Films with (110) faces, calculated surface energy, work function, mean nearest-neighbour distance and density of states near the Fermi level

The surface energy, work function, mean nearest-neighbour distance and density of states near the Fermi level below were calculated for 8 films with (110) faces with PBEsol, using the unnamed code.

| crystal | crystal structure | film | surface energy (J/m²) | work function (eV) | mean nearest-neighbour distance (Å) | DOS within 0.2 eV of the Fermi level (states/eV per atom) |
|---|---|---|---|---|---|---|
| ZrHfN2(110) | P4/mmm | 4.5 Å | 1.707 | 2.818 | 2.20 | 0.49 |
| Hf6C5(110) | C2/m | 4.7 Å | 3.034 | 3.111 | 2.15 | 0.69 |
| TiWSi2Ge2(110) | F222 | 6.2 Å | 2.147 | 4.439 | 2.50 | 0.58 |
| AlNiCu2(110) | F-43m | 4.0 Å | 1.798 | 4.698 | 2.42 | 0.50 |
| Mo(110) | bcc | 6.6 Å | 3.201 | 4.785 | 2.64 | 0.99 |
| CoRu(110) | P4/mmm | 10.8 Å | 3.213 | 5.019 | 2.47 | 1.60 |
| CoNiPtRu(110) | P4mm | 7.4 Å | 2.786 | 5.190 | 2.47 | 1.51 |
| Pt(110) | fcc | 12.5 Å | 2.299 | 5.431 | 2.69 | 1.80 |

Of all entries, Pt(110) has the largest mean nearest-neighbour distance (2.69 Å) and Hf6C5(110) the smallest (2.15 Å). As mean nearest-neighbour distance rises, work function mostly rises too. Compare Mo(110) with CoNiPtRu(110). With 2.64 Å, Mo(110) has the larger mean nearest-neighbour distance (against 2.47 Å), yet its work function of 4.785 eV is smaller than the 5.190 eV of CoNiPtRu(110).